The table below gives the maximum shift of a host atom and defect formation energy of 14 point defects in crystals that contain cadmium, all calculated with PBE in VASP 6.6.1.

| crystal | crystal structure | defect | max. shift of a host atom (Å) | defect formation energy (eV) |
|---|---|---|---|---|
| CdMoSnO6 | P312 | Li interstitial, cell of 28 atoms | 0.25 | -2.494 |
| ZnCd2Se2S | Imm2 | Se-on-S antisite, cell of 30 atoms | 0.11 | 0.042 |
| Mg4CdSe5 | R3m | Cd-on-Mg antisite (site 3 of 4), cell of 30 atoms | 0.09 | 1.271 |
| ZnCd2HgTe4 | I-4 | Te-on-Hg antisite, cell of 40 atoms | 0.32 | 1.516 |
| CdSnTeSe | R3m | Se interstitial, cell of 29 atoms | 1.85 | 0.987 |
| Cd2Sn3O8 | C2/m | Cd-on-Sn antisite (site 2 of 2), cell of 26 atoms | 0.13 | 4.950 |
| CdPt2Sn | P-6m2 | Sn interstitial, cell of 33 atoms | 2.40 | 0.262 |
| MgCd5Se3S3 | P3m1 | O interstitial, cell of 37 atoms | 0.58 | -0.034 |
| Cd3SiO5 | P4/nmm | Cd vacancy (5-fold site), cell of 35 atoms | 0.27 | 4.921 |
| ZrHfCd2O6 | R3 | O vacancy (4-fold site), cell of 29 atoms | 0.68 | 3.224 |
| HgCdSe2 | P3m1 | Se vacancy (next to 3 Cd and 1 Hg), cell of 35 atoms | 1.97 | 1.752 |
| CdZnS2 | P3m1 | Cd vacancy (site 3 of 4), cell of 47 atoms | 0.22 | 3.666 |
| MgCdS2 | R-3m | O interstitial, cell of 29 atoms | 0.72 | -0.826 |
| ZnCdHgS3 | P3m1 | Hg-on-Zn antisite, +2% biaxial strain in the (0001) plane, cell of 24 atoms | 0.17 | 1.066 |

As far as this table goes, knowing the maximum shift of a host atom of a crystal tells you little about its defect formation energy. If you take the 4 crystals that contain zinc, their mean maximum shift of a host atom comes to 0.21 Å, against 0.89 Å for the remainder. The Sn interstitial in CdPt2Sn has the largest maximum shift of a host atom in the table, at 2.40 Å, and the Cd-on-Mg antisite in Mg4CdSe5 the smallest, at 0.09 Å.